Energy above the bulk and band gap for a set of sheets that contain tin

The values in the table below are the energy above the bulk and band gap of 16 sheets that contain tin, calculated with r2SCAN+D3(BJ) using GPAW.

| crystal | form | energy above the bulk (J/m²) | band gap (eV) |
|---|---|---|---|
| Pt2SnSe4S2 | 2 layers | 0.33 | 1.47 |
| ZnSn3O4 | 2 layers | 0.43 | 1.34 |
| Hf2Sn2Se5S3 | 2 layers | 0.33 | 1.12 |
| HfSnS4 | single layer | 0.29 | 0.72 |
| ZrPtSn2Se8 | single layer | 0.31 | 0.63 |
| ZrSn2Se3S3 | 2 layers | 0.30 | 0.62 |
| W2SnSe2S4 | 2 layers | 0.42 | 0.54 |
| SnO | 4 layers | 0.50 | 0.41 |
| GeSnSe4 | 2 layers | 0.32 | 0.32 |
| HfSnSe2S2 | single layer | 0.29 | 0.30 |
| VSnSe2S2 | 2 layers | 0.37 | 0.00 |
| HfSnTe2Se2 | 2 layers | 0.30 | 0.00 |
| CuSnO2 | 3 layers | 0.34 | 0.00 |
| TaSnSeS3 | 2 layers | 0.34 | 0.00 |
| TaSnS4 | 2 layers | 0.36 | 0.00 |
| TiSnSe2S2 | single layer | 0.32 | 0.00 |

I looked for a link between the energy above the bulk and the band gap, but within this table there is none that stands out.